# Effective hole mass and mean nearest-neighbour distance computed for a set of crystals that contain aluminium

We report the effective hole mass and mean nearest-neighbour distance of 13 crystals that contain aluminium. All values were computed with PBEsol in GPAW.

```
crystal                hole mass (mₑ)  mean nearest-neighbour distance (Å)
AlGa5As6 (Cm)                   0.088                                2.462
AlGaInAs3 (Cc)                  0.102                                2.483
AlGaSbAs (I2_12_12_1)           0.125                                2.516
Ga3AlAs4 (Cm)                   0.129                                2.458
Al6Sb3As2P (Cm)                 0.206                                2.479
Zn2AlCuTe4 (Ama2)               0.207                                2.562
Al2Ga2CdHgTe8 (C2)              0.227                                2.659
Al10Sb3As2P5 (Pm)               0.289                                2.427
Al3As2P (Cmc2_1)                0.335                                2.401
Al2InP3 (P3m1)                  0.350                                2.391
AlInS3 (R32)                    0.647                                2.448
LuScAl2O6 (P-3m1)               1.127                                1.925
LuYAl2O6 (P-3m1)                1.223                                1.934
```

A larger mean nearest-neighbour distance usually goes with a smaller effective hole mass in this set. The trend does not hold for Al2Ga2CdHgTe8 and AlGa5As6. Al2Ga2CdHgTe8 has a mean nearest-neighbour distance of 2.659 Å, which is larger than the 2.462 Å of AlGa5As6. Its effective hole mass of 0.227 mₑ is still larger than the 0.088 mₑ of AlGa5As6. Ga3AlAs4 and AlInS3 have nearly the same mean nearest-neighbour distance, at 2.458 Å and 2.448 Å. Their effective hole masses differ clearly, at 0.129 mₑ and 0.647 mₑ. Among these crystals, the mean nearest-neighbour distance is largest for Al2Ga2CdHgTe8 (2.659 Å). It is smallest for LuScAl2O6 (1.925 Å). The results say nothing about whether all of these crystals can be made. Several may exist only on paper.